This table contains 6 crystals of space group P6/mmm. Their Fermi velocity and density of states near the Fermi level were computed in Elk with LDA+SOC. Before the values were calculated, the structures were relaxed with PBEsol. Unlike the other columns, the mean atomic mass follows directly from the formula.

```
crystal  mean Fermi velocity (×10⁵ m/s)  DOS within 0.2 eV of the Fermi level (states/eV per atom)  mean atomic mass (u)
NbB2                                8.3                                                        0.3                  38.2
YGa2                                6.4                                                        0.4                  76.1
YP2                                 9.3                                                        0.4                  50.3
YB2                                 6.0                                                        0.3                  36.8
FeB2                                3.2                                                        0.7                  25.8
YC2                                 6.6                                                        0.4                  37.6
```

Crystals with a higher mean atomic mass tend to have a higher Fermi velocity as well. Against the trend, a higher mean atomic mass is found for YGa2 than for NbB2 (76.1 u and 38.2 u), whereas the Fermi velocity of YGa2 is lower: 6.4 ×10⁵ m/s, compared with 8.3 ×10⁵ m/s. The lowest Fermi velocity was calculated for FeB2 and the highest for YP2, with values of 3.2 ×10⁵ m/s and 9.3 ×10⁵ m/s respectively.